Calculated volume per atom and formation energy, crystals that contain nitrogen

We calculate volume per atom and formation energy for 19 crystals that contain nitrogen with rev-vdW-DF2, running VASP, and list the results below.

| crystal | structure | volume per atom (Å³) | formation energy (eV/atom) |
|---|---|---|---|
| HgGePN | P-6m2 | 19.22 | 1.215 |
| CuAgGe4N6 | Amm2 | 12.57 | 0.760 |
| SiGeN2 | P-6m2 | 11.86 | 0.185 |
| ScB2N3 | P-6m2 | 10.60 | 0.177 |
| ZnNiN2Cl2 | Amm2 | 15.19 | 0.177 |
| InB5P2N4 | Amm2 | 12.65 | 0.086 |
| InBN2 | Cmm2 | 14.10 | 0.034 |
| B2SbN3 | P3m1 | 11.11 | -0.010 |
| ScAlB2N4 | P-6m2 | 11.01 | -0.154 |
| AlTlPN | P3m1 | 17.72 | -0.234 |
| InB2N3 | C2/m | 10.34 | -0.452 |
| TiAlGeN | P-6m2 | 16.45 | -0.462 |
| Al4In2PN5 | P3m1 | 13.74 | -0.825 |
| AlBN2 | Pmma | 11.67 | -0.919 |
| Ta2WN3 | R32 | 10.61 | -1.003 |
| LaAgNCl | R3m | 20.30 | -1.081 |
| TiMoN2 | P-3m1 | 9.78 | -1.183 |
| ScBN2 | Aem2 | 9.68 | -1.346 |
| PaN | rock salt | 15.05 | -1.833 |

In this table the volume per atom and the formation energy show no clear relation. We split the table: 3 crystals contain scandium and average 10.43 Å³ for the volume per atom, the remaining ones 13.90 Å³.